## Debye temperature, Poisson's ratio and formation energy across crystals that contain cobalt

For 12 crystals that contain cobalt we calculated the Debye temperature, Poisson's ratio and formation energy with SevenNet-0 in SevenNet 0.13.0, and the results are gathered in the table below.

| crystal | elastic Debye temperature (K) | Poisson's ratio | formation energy (eV/atom) |
|---|---|---|---|
| Y2Al8Co (P4/mmm) | 372.30 | 0.32 | -0.47 |
| Co2Ni (CdI2 type) | 417.30 | 0.33 | 0.00 |
| CrCo10W (Cm) | 359.02 | 0.35 | 0.00 |
| Ti4Ga2Fe5Co (Amm2) | 368.27 | 0.36 | -0.44 |
| Nb4Co7Ge6 (Im-3m) | 368.55 | 0.36 | -0.40 |
| Co13Rh3 (Cmm2) | 368.90 | 0.37 | 0.00 |
| CoNi2PtSi4 (P2_1/m) | 349.74 | 0.38 | -0.57 |
| CoNi7Si4Ge4 (Pm) | 323.74 | 0.39 | -0.41 |
| ZrMnAlCo (F-43m) | 290.07 | 0.40 | -0.40 |
| Co2Rh3Ru7 (P-62m) | 282.90 | 0.40 | 0.11 |
| CoPt3Si4 (P2_1/m) | 248.54 | 0.40 | -0.66 |
| CoSiGe (P4/mmm) | 264.47 | 0.42 | -0.34 |

Sorting the table by Poisson's ratio shows the Debye temperature mostly falling, so crystals with a higher Poisson's ratio usually have a lower Debye temperature. The tendency does not hold for Co13Rh3 and CrCo10W. Although the Poisson's ratio of Co13Rh3 is higher (0.37 against 0.35), its Debye temperature is higher than that of CrCo10W (368.90 K against 359.02 K). The Debye temperature ranges from 248.54 K for CoPt3Si4 up to 417.30 K for Co2Ni. If we separate out the 4 crystals that contain silicon, their mean Debye temperature is 296.62 K, against 353.41 K for the remainder of the table.